# Crystals of space group Imma: volume per atom and lattice parameter b

The values of volume per atom and lattice parameter b in the table come from optB88-vdW calculations in SIESTA on 7 crystals of space group Imma.

| crystal | volume per atom (Å³) | b (Å) |
|---|---|---|
| ZnGeSnO4 | 13.430 | 6.56 |
| ZnSnS2 | 24.908 | 6.98 |
| ZnCdSnO4 | 13.288 | 6.51 |
| LaAlO3 | 11.194 | 7.64 |
| ZnSnSe2 | 27.760 | 7.35 |
| ZnSnO2 | 17.209 | 5.61 |
| ZrSnS4 | 24.094 | 7.34 |

We find no clear link between the lattice parameter b and the volume per atom in this set. The lattice parameter b reaches its maximum for LaAlO3 (7.64 Å) and its minimum for ZnSnO2 (5.61 Å). The mean lattice parameter b reaches 6.58 Å among the 4 crystals that contain oxygen and 7.22 Å among the rest.